For 11 crystals with the fcc structure, the table gives the lattice parameter a and electron mean free path at 300 K as we calculate them with PBEsol, using the unnamed code.

```
crystal	a (Å)	electron mean free path at 300 K (nm)
Pd	3.87	8
Ag	4.05	52
Rb	7.03	22
Al	4.01	23
Y	4.98	3
Lu	4.77	3
Cu	3.56	40
Ba	6.16	5
Re	3.88	4
Ti	4.06	2
Na	5.26	41
```

The lattice parameter a is largest for Rb, at 7.03 Å, and smallest for Cu, at 3.56 Å. No clear tendency connects electron mean free path at 300 K and lattice parameter a in the table.